# Crystals that contain indium: computed density, elastic constant C12 and elastic constant C33

In the following table, 12 crystals that contain indium are compared by their density, elastic constant C12 and elastic constant C33, each value calculated with PET-OMAD-S in UPET 0.3.1.

| crystal | density (g/cm³) | C12 (GPa) | C33 (GPa) |
|---|---|---|---|
| TiIn (P4/mmm) | 7.3 | 51 | 143.33 |
| Ga3InN4 (I4/mmm) | 7.6 | 152 | 335.83 |
| In5BiSb4 (I-4m2) | 6.0 | 21 | 59.01 |
| GaIn4SbAs4 (R3m) | 5.6 | 35 | 100.19 |
| GaIn3N4 (P-4m2) | 6.8 | 65 | 187.19 |
| YGaIn2N4 (I4/mmm) | 7.5 | 91 | 359.53 |
| GaInN2 (P-4m2) | 6.6 | 61 | 216.71 |
| Ga4InAs5 (R3m) | 5.4 | 37 | 122.64 |
| In8SbAs4P3 (R3m) | 5.3 | 38 | 101.54 |
| AlIn5As3P3 (P3m1) | 4.9 | 42 | 114.28 |
| V4InC3 (P6_3/mmc) | 6.8 | 109 | 330.48 |
| AlInSbN (P3m1) | 5.4 | 66 | 139.64 |

Ga3InN4 has the highest density in the table, 7.6 g/cm³, and AlIn5As3P3 the lowest density, 4.9 g/cm³. Where the density is higher, the elastic constant C33 is mostly higher too. For In5BiSb4 and AlIn5As3P3 the tendency does not hold. With 6.0 g/cm³, the density of In5BiSb4 is higher than the 4.9 g/cm³ of AlIn5As3P3, yet its elastic constant C33, 59.01 GPa, is lower than 114.28 GPa. Likewise, TiIn has a higher density than GaInN2 (7.3 g/cm³ versus 6.6 g/cm³), while its elastic constant C33 is lower, with 143.33 GPa for TiIn against 216.71 GPa for GaInN2. Averaged over the 4 crystals that contain arsenic, the density is 5.3 g/cm³. For the remaining crystals the mean is 6.8 g/cm³.